I run PBE calculations in the unnamed plane-wave code for 10 films that contain phosphorus, and the table shows the resulting mean nearest-neighbour distance and electron affinity.

```
crystal,crystal structure,film,mean nearest-neighbour distance (Å),electron affinity (eV)
Cs4PBr(11-20),R-3m,6.2 Å,3.41,1.645
BaCdPF(100),P4/nmm,10.9 Å,2.61,2.676
InP(110),zinc blende,10.5 Å,2.56,4.141
Ga2InAs2P(11-20),P3m1,4.1 Å,2.42,3.667
AlGaIn2P4(11-20),P3m1,4.0 Å,2.39,3.678
Al2AsP(110),–,"8 Å, As at the surface",2.37,4.240
GaP(11-20),wurtzite,9.7 Å,2.35,3.879
BeCdSn2P4(100),I-4,8.5 Å,2.35,4.076
BP(11-20),R-3m,6.4 Å,1.81,4.846
InBPN(11-20),P3m1,6.8 Å,1.76,4.346
```

As a rule, though not a strict one, a crystal with a larger electron affinity has a smaller mean nearest-neighbour distance. Against this tendency, InP(110) has a larger electron affinity than AlGaIn2P4(11-20) (4.141 eV against 3.678 eV) and yet a larger mean nearest-neighbour distance (2.56 Å against 2.39 Å). BP(11-20) has the largest electron affinity in the table, 4.846 eV, and Cs4PBr(11-20) the smallest, 1.645 eV.